Listed: shear modulus, bulk modulus and mean nearest-neighbour distance of 11 crystals of space group P-62m that contain sulfur. All values were calculated with PET-OMAD-S in UPET.

\begin{tabular}{lrrr}
\hline
crystal & shear modulus (GPa) & bulk modulus (GPa) & mean nearest-neighbour distance (Å) \\
\hline
Re3P2S3 & 68.09 & 189.1 & 2.361 \\
CsKS2 & 9.26 & 17.8 & 2.696 \\
Mg6SeS5 & 40.83 & 73.1 & 2.585 \\
Re3Sb2S3 & 66.36 & 155.0 & 2.467 \\
Re3As2S3 & 64.48 & 173.9 & 2.429 \\
Mg6Se5S & 34.53 & 63.8 & 2.672 \\
Mg6Te3Se2S & 25.18 & 56.5 & 2.762 \\
Hf3Sb2S3 & 43.29 & 94.3 & 2.601 \\
Na2Nb3TeS6 & 19.70 & 68.3 & 2.523 \\
Re3Bi2S3 & 40.30 & 108.2 & 2.472 \\
Hf3Bi2S3 & 41.24 & 79.3 & 2.618 \\
\hline
\end{tabular}

A tendency is seen for the bulk modulus to be lower in crystals whose mean nearest-neighbour distance is larger. An exception is Hf3Sb2S3: its mean nearest-neighbour distance is larger than that of Na2Nb3TeS6 (2.601 Å against 2.523 Å), yet its bulk modulus is higher (94.3 GPa against 68.3 GPa). Mean nearest-neighbour distance: maximum for Mg6Te3Se2S (2.762 Å), minimum for Re3P2S3 (2.361 Å). In the series Re3P2S3 2.361 Å, Re3As2S3 2.429 Å, Re3Sb2S3 2.467 Å, Re3Bi2S3 2.472 Å, one element is replaced by the next one down its group, and the mean nearest-neighbour distance rises at each step.